### Computed volume per atom and density of crystals that contain silver

The table gives volume per atom and density of 9 crystals that contain silver. These are calculated values, obtained with PBEsol in GPAW. Unlike the other columns, mean atomic mass is not a calculated value. It is set by the formula.

<table>
<tr><th>crystal</th><th>mean atomic mass (u)</th><th>volume per atom (Å³)</th><th>density (g/cm³)</th></tr>
<tr><td>NaAgCl2 (P3m1)</td><td>50</td><td>21.1</td><td>3.98</td></tr>
<tr><td>CsKAg2O2 (Immm)</td><td>70</td><td>24.2</td><td>4.80</td></tr>
<tr><td>CsAgH2 (R-3m)</td><td>61</td><td>16.4</td><td>6.14</td></tr>
<tr><td>NaAg2 (cubic Laves)</td><td>80</td><td>20.1</td><td>6.56</td></tr>
<tr><td>Ba2AgIO6 (Fm-3m)</td><td>61</td><td>15.0</td><td>6.70</td></tr>
<tr><td>Ag2Te (I4/mmm)</td><td>114</td><td>23.6</td><td>8.06</td></tr>
<tr><td>LaAg2 (P6/mmm)</td><td>118</td><td>23.4</td><td>8.38</td></tr>
<tr><td>Ag5As (R32)</td><td>102</td><td>17.0</td><td>10.01</td></tr>
<tr><td>TaAg (P4/nmm)</td><td>144</td><td>17.3</td><td>13.89</td></tr>
</table>

The trend is positive. Crystals whose mean atomic mass is higher usually show a higher density. CsKAg2O2 and Ba2AgIO6 go against this. CsKAg2O2 has the higher mean atomic mass (70 u against 61 u), yet its density is lower: 4.80 g/cm³ against 6.70 g/cm³. Density is mean atomic mass divided by volume per atom. CsKAg2O2 has the heavier atoms, but its volume per atom is 24.2 Å³, against 15.0 Å³ for Ba2AgIO6. That makes CsKAg2O2 the less dense one.